For 7 crystals of space group I4/mmm, the mean nearest-neighbour distance and bulk modulus given below were calculated with r2SCAN using the unnamed plane-wave code. Unlike the other columns, the mean atomic mass comes directly from the formula, not from the calculations.

\begin{tabular}{lrrr}
\hline
crystal & mean nearest-neighbour distance (Å) & bulk modulus (GPa) & mean atomic mass (u) \\
\hline
Ti2MoCN2 & 2.1204 & 309 & 39 \\
HfTa3C4 & 2.2462 & 317 & 96 \\
CoSi2 & 2.3101 & 189 & 38 \\
Sc2Al4FeGe2 & 2.5592 & 102 & 44 \\
Y2AlIn5 & 3.2179 & 62 & 97 \\
In5Sb3 & 3.2894 & 46 & 117 \\
Rb5Ca2As3 & 3.3802 & 21 & 73 \\
\hline
\end{tabular}

The mean nearest-neighbour distance ranges from 2.1204 Å for Ti2MoCN2 to 3.3802 Å for Rb5Ca2As3. Crystals with a higher bulk modulus mostly have a smaller mean nearest-neighbour distance. HfTa3C4 and Ti2MoCN2 go against this tendency: HfTa3C4 has the higher bulk modulus (317 GPa against 309 GPa), yet its mean nearest-neighbour distance, 2.2462 Å, is larger than that of Ti2MoCN2, 2.1204 Å.